# Crystals with the zinc-blende structure: lattice parameter a, bulk modulus and density

This entry lists 9 crystals with the zinc-blende structure together with their lattice parameter a, bulk modulus and density, which I obtained from optB88-vdW calculations in SIESTA 5.4.2.

```
crystal  a (Å)  bulk modulus (GPa)  density (g/cm³)
AlN       4.41               189.1             3.16
AlSb      6.26                49.0             4.03
InP       5.99                60.0             4.51
CdS       5.93                57.6             4.60
GaSb      6.25                42.8             5.21
CdSe      6.19                50.2             5.36
CdTe      6.61                42.5             5.52
GaN       4.56               160.3             5.85
CdO       5.12               101.1             6.34
```

On the whole, the bulk modulus is lower where the lattice parameter a is larger. Compare AlSb with GaSb: the first has the larger lattice parameter a (6.26 Å against 6.25 Å) and still the higher bulk modulus (49.0 GPa against 42.8 GPa).

I find the bulk modulus decreasing at every step of the series CdO 101.1 GPa, CdS 57.6 GPa, CdSe 50.2 GPa, CdTe 42.5 GPa. AlN has the highest bulk modulus in the table, 189.1 GPa, and CdTe the lowest, 42.5 GPa.